### Calculated values for crystals that contain fluorine: birefringence and band gap

Here we turn to 6 crystals that contain fluorine. Their birefringence and band gap, as listed in the table, come from calculations with r2SCAN performed in the unnamed plane-wave code. Geometries were taken from an earlier relaxation with PBE. Unlike the other columns, the mean atomic mass requires no calculation, since it is fixed by the formula.

```json
[
  {"crystal": "SnF2", "structure": "P4_12_12", "birefringence, extraordinary less ordinary index": 0.014, "band gap (eV)": 3.666, "mean atomic mass (u)": 52},
  {"crystal": "Cs2SnF6", "structure": "P-3m1", "birefringence, extraordinary less ordinary index": -0.017, "band gap (eV)": 6.227, "mean atomic mass (u)": 55},
  {"crystal": "CsTlSnF6", "structure": "P3m1", "birefringence, extraordinary less ordinary index": -0.061, "band gap (eV)": 5.524, "mean atomic mass (u)": 63},
  {"crystal": "LiInTl2F6", "structure": "Fm-3m", "birefringence, extraordinary less ordinary index": 0.000, "band gap (eV)": 4.545, "mean atomic mass (u)": 64},
  {"crystal": "Tl2SnF6", "structure": "P-3m1", "birefringence, extraordinary less ordinary index": -0.036, "band gap (eV)": 4.922, "mean atomic mass (u)": 71},
  {"crystal": "Pb2BrClF2", "structure": "P4mm", "birefringence, extraordinary less ordinary index": -0.178, "band gap (eV)": 3.458, "mean atomic mass (u)": 95}
]
```

A higher mean atomic mass generally goes along with a lower birefringence in this table. Counter to this trend, the mean atomic mass of LiInTl2F6 (64 u) is higher than that of Cs2SnF6 (55 u), and yet the birefringence of LiInTl2F6 (0.000) is higher than that of Cs2SnF6 (-0.017). Within this set, SnF2 shows the highest birefringence and Pb2BrClF2 the lowest.